Below are the density of states at the Fermi level and Fermi velocity of 8 crystals of two elements. The values come from LDA calculations done in FLEUR, not from measurement. All structures were first relaxed with PBE+D3(BJ) and then used as they were. Unlike the other columns, the mean atomic mass is simply worked out from the formula.

<table>
<tr><th>crystal</th><th>structure</th><th>DOS at the Fermi level (states/eV per atom)</th><th>mean atomic mass (u)</th><th>mean Fermi velocity (×10⁵ m/s)</th></tr>
<tr><td>VTe2</td><td>CdI2 type</td><td>0.93</td><td>102.0</td><td>2.9</td></tr>
<tr><td>GaS</td><td>zinc blende</td><td>0.86</td><td>50.9</td><td>3.6</td></tr>
<tr><td>IrSe2</td><td>CdI2 type</td><td>0.60</td><td>116.7</td><td>4.5</td></tr>
<tr><td>IrTe2</td><td>CdI2 type</td><td>0.59</td><td>149.1</td><td>6.0</td></tr>
<tr><td>SiTe2</td><td>CdI2 type</td><td>0.51</td><td>94.4</td><td>5.5</td></tr>
<tr><td>IrS2</td><td>CdI2 type</td><td>0.47</td><td>85.4</td><td>4.7</td></tr>
<tr><td>GaS</td><td>rock salt</td><td>0.43</td><td>50.9</td><td>8.9</td></tr>
<tr><td>InAs</td><td>P4/nmm</td><td>0.19</td><td>94.9</td><td>5.2</td></tr>
</table>

In most cases, the crystal with the higher Fermi velocity has the lower density of states at the Fermi level. Compare IrTe2 and IrS2: IrTe2 has a higher Fermi velocity, 6.0 ×10⁵ m/s against 4.7 ×10⁵ m/s, and still its density of states at the Fermi level of 0.59 states/eV per atom is higher than the 0.47 states/eV per atom of IrS2. Of all entries, GaS (rock salt) has the highest Fermi velocity (8.9 ×10⁵ m/s), while VTe2 has the lowest (2.9 ×10⁵ m/s).